# Maximum shift of a host atom and outward shift of the neighbours in point defects in crystals that contain oxygen from calculations

For 11 point defects in crystals that contain oxygen, the maximum shift of a host atom and outward shift of the neighbours were calculated with MACE-MPA-0. The calculations were done in MACE 0.3.16. The table shows the results.

| crystal | crystal structure | defect | max. shift of a host atom (Å) | mean outward shift of neighbours (Å) |
|---|---|---|---|---|
| AlGa2InO6 | R3 | Ga-on-Al antisite, cell of 40 atoms | 0.1 | 0.06 |
| GeSn3O8 | Immm | Sn vacancy (site 1 of 2), cell of 23 atoms | 0.1 | 0.06 |
| Ba2ZrTiO6 | Fm-3m | Ti vacancy, cell of 39 atoms | 0.1 | 0.10 |
| Mn3Zn2O8 | P6_3mc | O vacancy (next to 3 Mn), cell of 25 atoms | 0.2 | 0.06 |
| Si3Bi4O12 | I-43d | Bi vacancy, cell of 37 atoms | 0.4 | 0.29 |
| SiSn3O8 | Immm | Sn vacancy (site 2 of 2), cell of 35 atoms | 0.2 | 0.05 |
| AlInCu2O4 | R-3m | Cu-on-Al antisite, cell of 32 atoms | 0.1 | 0.13 |
| ZrHfO4 | P-4m2 | Zr-on-Hf antisite, cell of 48 atoms | 0.0 | 0.03 |
| MgZnO2 | R3m | Zn vacancy (site 1 of 2), cell of 31 atoms | 0.3 | 0.15 |
| Ba2SrWO6 | R-3 | Ba vacancy, cell of 29 atoms | 0.2 | 0.18 |
| BaTiO3 | P6_3/mmc | Ti vacancy (site 2 of 2), cell of 29 atoms | 0.2 | 0.15 |

The columns for outward shift of the neighbours and maximum shift of a host atom show a trend. The maximum shift of a host atom mostly increases as the outward shift of the neighbours increases. One exception can be seen when the Ti vacancy in Ba2ZrTiO6 is compared with the Sn vacancy in SiSn3O8. The Ti vacancy in Ba2ZrTiO6 has the larger outward shift of the neighbours, 0.10 Å against 0.05 Å. But its maximum shift of a host atom is smaller, 0.1 Å against 0.2 Å. The outward shift of the neighbours ranges from 0.03 Å for the Zr-on-Hf antisite in ZrHfO4 to 0.29 Å for the Bi vacancy in Si3Bi4O12.